**Band gap and effective hole mass of crystals that contain tin**

Table of band gap and effective hole mass for 8 crystals that contain tin. The calculations were done in CP2K with LDA. The crystal structures were relaxed beforehand with rVV10. The mean atomic mass is not a calculated result. It follows directly from the formula.

```
crystal,structure,band gap (eV),mean atomic mass (u),hole mass (mₑ)
GeSnBi4Te8,P-1,0.39,146.3,0.1
GeSn2Pb5Te2Se6,Cm,0.62,129.7,0.3
Ge3Sn2Pb3Te2Se6,Cm,0.66,112.9,0.4
SnPb5O6,Pm,0.75,104.2,1.5
Ge6Sn2Te3Se5,Pm,0.51,90.7,0.3
Ge4Sn4TeSe7,Pm,0.62,90.4,0.5
Sn2SeS,Amm2,0.33,87.1,0.1
GeSn3O4,P4mm,0.67,61.6,1.8
```

On the whole, crystals with a larger effective hole mass also have a larger band gap, though not every pair follows this. Compare Ge4Sn4TeSe7 with Ge3Sn2Pb3Te2Se6: effective hole mass is 0.5 mₑ and 0.4 mₑ, band gap is 0.62 eV and 0.66 eV. So Ge4Sn4TeSe7 has the larger effective hole mass but the smaller band gap. If we group the 5 crystals that contain selenium on their own, their effective hole mass averages 0.3 mₑ. The others average 1.1 mₑ.